We computed the mean nearest-neighbour distance, band gap and density of 13 crystals that contain sulfur with PBE in GPAW. The values are listed below. Unlike the other columns, the mean atomic mass does not come from the calculations but simply from the formula.

```
crystal	mean atomic mass (u)	mean nearest-neighbour distance (Å)	band gap (eV)	density (g/cm³)
Si2Sn2SO7 (Cm)	36.5	1.75	0.8	4.50
Ti4CS (I-4m2)	39.3	2.15	0.0	4.21
Be4CdTe4S (Imm2)	69.1	2.36	2.2	4.96
Zn5CdS6 (P3m1)	52.6	2.37	1.5	4.15
GaAgSeS (I2_12_12_1)	72.2	2.43	0.5	4.99
LuAl2GaS6 (R3)	49.1	2.43	1.8	4.17
NaLiNbSbS6 (R3)	43.7	2.48	0.6	2.85
ZnPb2S3 (P3m1)	96.0	2.58	0.9	5.42
Mg5HgTe3S3 (P3m1)	66.8	2.60	0.5	3.82
CaLu2S4 (spinel)	74.0	2.70	2.6	4.71
ZnPb2SeS2 (P3m1)	103.8	2.72	0.7	6.80
RbYS2 (R-3m)	59.6	2.92	2.4	3.58
Pb6Se5S (Cm)	139.2	2.98	1.2	6.42
```

Looking down the table, one sees that the mean atomic mass mostly follows the mean nearest-neighbour distance: crystals with a larger mean nearest-neighbour distance usually have a higher mean atomic mass. A comparison of NaLiNbSbS6 with Be4CdTe4S runs against this tendency: NaLiNbSbS6 has a larger mean nearest-neighbour distance (2.48 Å against 2.36 Å), and yet its mean atomic mass, 43.7 u, is lower than the 69.1 u of Be4CdTe4S. Here, too, the tendency does not hold for RbYS2 compared with ZnPb2S3. With 2.92 Å, RbYS2 has the larger mean nearest-neighbour distance of the two (against 2.58 Å for ZnPb2S3), but its mean atomic mass, 59.6 u, is lower than that of ZnPb2S3, 96.0 u. Among the crystals in the table, Pb6Se5S has the largest mean nearest-neighbour distance (2.98 Å) and Si2Sn2SO7 has the smallest mean nearest-neighbour distance (1.75 Å).

Not all of these crystals are necessarily possible to make. Calculations like these cannot settle that, and some are known only on paper.